### Maximum atomic spin moment and maximum gap near the Fermi level computed for point defects in crystals that contain oxygen

The maximum atomic spin moment and maximum gap near the Fermi level given below for 7 point defects in crystals that contain oxygen come from calculations with HSE06 in VASP. The geometries used here come from earlier relaxations with r2SCAN.

| crystal | crystal structure | defect | max. spin moment of an atom (μB) | max. gap near the Fermi level (eV) |
|---|---|---|---|---|
| BiFeO3 | R3c | Be-doped, cell of 40 atoms | 4.12 | 3.1 |
| ZnO | wurtzite | Rh-doped, cell of 36 atoms | 2.26 | 1.8 |
| WO3 | P4/nmm | 25% Fe | 1.88 | 0.5 |
| LiTaO3 | R3c | Nb-doped, cell of 40 atoms | 1.16 | 3.2 |
| GeO2 | Pbcn | Nb-doped, cell of 24 atoms | 0.77 | 3.1 |
| Ta2O5 | Pmmn | 5% As | 0.42 | 1.6 |
| SiO2 | P4_12_12 | 25% Au | 0.22 | 2.8 |

Of all the crystals listed, Nb-doped LiTaO3 has the largest maximum gap near the Fermi level (3.2 eV) and WO3 with 25% Fe the smallest (0.5 eV). No consistent trend links the maximum gap near the Fermi level to the maximum atomic spin moment in these data.